### Mean nearest-neighbour distance and electron affinity for films with (100) faces

Each row is one of 9 films with (100) faces. The columns hold mean nearest-neighbour distance and electron affinity. The values come from PBE calculations run in VASP 6.6.1.

```
crystal	crystal structure	film	mean nearest-neighbour distance (Å)	electron affinity (eV)
Zn3SO2(100)	Imm2	5.2 Å	1.987	4.1
Cu3I2Br(100)	Imm2	6.3 Å	2.461	3.9
Ga3SbAsP(100)	Imm2	8.2 Å	2.460	4.0
In4SeS5(100)	C2	4.9 Å	2.594	5.4
Al2GaAs3(100)	–	10 Å, As at the surface	2.467	4.4
BaLaGaO4(100)	I4mm	7.9 Å	2.144	2.3
AlGa2Sb2As(100)	Imm2	6.4 Å	2.590	4.7
MgZnO2(100)	Ama2	11.5 Å	1.941	3.8
Al4GaP5(100)	I-4	4.4 Å	2.309	5.0
```

Where the mean nearest-neighbour distance is larger, the electron affinity is usually larger too. Compare Cu3I2Br(100) with Zn3SO2(100). The mean nearest-neighbour distance of Cu3I2Br(100), 2.461 Å, is larger than the 1.987 Å of Zn3SO2(100). The electron affinity of Cu3I2Br(100), 3.9 eV, is smaller than the 4.1 eV of Zn3SO2(100). This goes against the tendency. The tendency also fails for Al2GaAs3(100) and Al4GaP5(100). Al2GaAs3(100) has the larger mean nearest-neighbour distance of the two, with 2.467 Å compared to 2.309 Å. Its electron affinity of 4.4 eV is nevertheless smaller than the 5.0 eV of Al4GaP5(100). The electron affinity ranges from 2.3 eV for BaLaGaO4(100) to 5.4 eV for In4SeS5(100). The 3 crystals that contain oxygen have a mean electron affinity of 3.4 eV. The others have a mean of 4.6 eV.